Calculated surface energy and mean nearest-neighbour distance of films with (100) faces

Calculated values of surface energy and mean nearest-neighbour distance for 10 films with (100) faces are collected in the table. The calculations used PET-OMat-S in UPET.

| crystal | crystal structure | film | surface energy (J/m²) | mean nearest-neighbour distance (Å) |
|---|---|---|---|---|
| Mg4ZnPd(100) | C2/m | 20.1 Å | 0.66 | 2.768 |
| PdPtSn8(100) | C222 | 13.1 Å | 0.63 | 2.748 |
| GaTlTeSe(100) | P4/mbm | 8.5 Å | 0.10 | 2.722 |
| Ag2IBr(100) | P4/nmm | 8.6 Å | -0.05 | 2.693 |
| Cu2Pd5(100) | C2/m | 5.5 Å | 1.53 | 2.612 |
| ZrTaIr2Si2(100) | Pmn2_1 | 5.8 Å | 2.48 | 2.481 |
| NbPSe(100) | Immm | 8.6 Å | 1.07 | 2.467 |
| CaFe2As2(100) | I4/mmm | 7.9 Å | 1.15 | 2.455 |
| Pd2SiGe(100) | Pmn2_1 | 5.2 Å | 1.04 | 2.434 |
| MnFeCo(100) | I4mm | 4.2 Å | 2.50 | 2.422 |

- With 2.50 J/m², MnFeCo(100) has the highest surface energy in the table, while Ag2IBr(100) has the lowest, -0.05 J/m².
- A tendency is clear: where the surface energy is higher, the mean nearest-neighbour distance is mostly smaller.
- Compare Mg4ZnPd(100) with Ag2IBr(100): Mg4ZnPd(100) has the higher surface energy, 0.66 J/m² against -0.05 J/m², and still its mean nearest-neighbour distance (2.768 Å) is larger than that of Ag2IBr(100) (2.693 Å).